# A comparison of shear modulus, maximum zone-centre phonon frequency without LO shift, mean nearest-neighbour distance and minimum optical phonon frequency for crystals of space group C222

For this report, the shear modulus, maximum zone-centre phonon frequency without LO shift, mean nearest-neighbour distance and minimum optical phonon frequency of 18 crystals of space group C222 were calculated with PET-OMat-S using UPET, and the results are collected in the following table.

```
crystal     shear modulus (GPa)  max. phonon at Γ, no LO shift (cm⁻¹)  mean nearest-neighbour distance (Å)  min. optical phonon at Γ (cm⁻¹)
Cr2WSi6                     133                                   461                               2.4799                              166
W2MoSi6                     128                                   414                               2.5685                              142
Zr3TaSi8                     97                                   374                               2.6241                              126
Ta2VSi6                     129                                   420                               2.5357                              119
HfVMo2O8                     31                                   751                               1.9931                              118
TiNbSi3Ge                   109                                   391                               2.5771                              116
Hf3WO8                       41                                   792                               2.0621                              107
TaW2Ge6                      90                                   249                               2.6535                              101
ZrHfTi2Si8                   90                                   396                               2.5987                               97
HfTa2Si6                    114                                   386                               2.5959                               93
Ti2NbGe6                     78                                   273                               2.6694                               90
TaVSi4                      129                                   435                               2.5287                               89
Si2Ge3Sn                     41                                   372                               2.4759                               61
CuPdSn8                      15                                   155                               2.8086                               48
CoAuSn8                      21                                   183                               2.7328                               40
NiAgSn8                      12                                   167                               2.7541                               34
Ga8AuSb                       9                                   173                               2.6849                               26
Si11Sn                       29                                   348                               2.4899                               22
```

Of all the crystals in the table, Hf3WO8 has the highest maximum zone-centre phonon frequency without LO shift at 792 cm⁻¹, while CuPdSn8 has the lowest maximum zone-centre phonon frequency without LO shift at 155 cm⁻¹. In most cases, the crystals with a larger mean nearest-neighbour distance are the ones whose maximum zone-centre phonon frequency without LO shift is lower, so the two properties tend to change in opposite directions. Not all crystals fit this pattern, as the case of W2MoSi6 and Si2Ge3Sn shows: the mean nearest-neighbour distance of W2MoSi6 is larger (2.5685 Å against 2.4759 Å), while its maximum zone-centre phonon frequency without LO shift is higher (414 cm⁻¹ against 372 cm⁻¹).